# Crystals that contain mercury: Poisson's ratio, density and volume per atom

For 9 crystals that contain mercury I have computed the Poisson's ratio, density and volume per atom with LDA, using GPAW. The results are collected in the table below.

| crystal | Poisson's ratio | density (g/cm³) | volume per atom (Å³) |
|---|---|---|---|
| HgS (zinc blende) | 0.39 | 7.82 | 24.690 |
| HgSe (zinc blende) | 0.38 | 8.29 | 27.983 |
| MgHgSe2 (P-4m2) | 0.37 | 5.98 | 26.560 |
| ZnHgS2 (P3m1) | 0.35 | 6.41 | 21.384 |
| ZnHgTeSe (R3m) | 0.35 | 7.21 | 27.218 |
| Zn3HgSe4 (P-43m) | 0.33 | 6.45 | 22.935 |
| Hg2Ir (P4/mmm) | 0.33 | 16.06 | 20.450 |
| HgAl2Se4 (I-4) | 0.27 | 5.54 | 24.420 |
| LiHgP (half-Heusler) | 0.26 | 7.30 | 18.088 |

No crystal in the table exceeds HgS in Poisson's ratio (0.39), and none falls below LiHgP (0.26). By and large, Poisson's ratio and volume per atom move in the same direction in this table. Consider HgS and ZnHgTeSe. The Poisson's ratio is 0.39 for HgS and 0.35 for ZnHgTeSe, so HgS has the higher Poisson's ratio. Its volume per atom, however, is smaller: 24.690 Å³, as against 27.218 Å³.